**Density, density of states near the Fermi level and volume per atom across crystals of space group Amm2**

What follows is a table of 9 crystals of space group Amm2. The density, density of states near the Fermi level and volume per atom in it were calculated at the r2SCAN level with VASP 6.6.1.

```
crystal,density (g/cm³),DOS within 0.2 eV of the Fermi level (states/eV per atom),volume per atom (Å³)
Zr3CoPd2Ge3,8.5,0.667,16.56
AlB3Sb2P2,4.5,0.151,16.91
In2Cu3Bi,8.9,0.333,19.66
RhRu7,12.4,0.825,13.57
NbW,13.7,0.650,16.82
Ti2NiPd3Ge3,8.4,0.859,15.14
LiNi3Cu3Ge,8.2,0.460,11.28
KScPb2Se6,4.8,0.170,33.43
Ni4Si3Ge,6.9,0.275,11.77
```

The highest density of states near the Fermi level in the table belongs to Ti2NiPd3Ge3 (0.859 states/eV per atom). The lowest belongs to AlB3Sb2P2 (0.151 states/eV per atom). There is a general tendency for the density to be higher when the density of states near the Fermi level is higher, but it is a tendency, not a strict rule. For Ti2NiPd3Ge3 and NbW, the density of states near the Fermi level is 0.859 states/eV per atom and 0.650 states/eV per atom, and the density is 8.4 g/cm³ and 13.7 g/cm³. Here the crystal with the higher density of states near the Fermi level has the lower density, against the tendency.

Keep in mind that calculations like these do not tell you whether all of these crystals can be made. Some of them exist only on paper.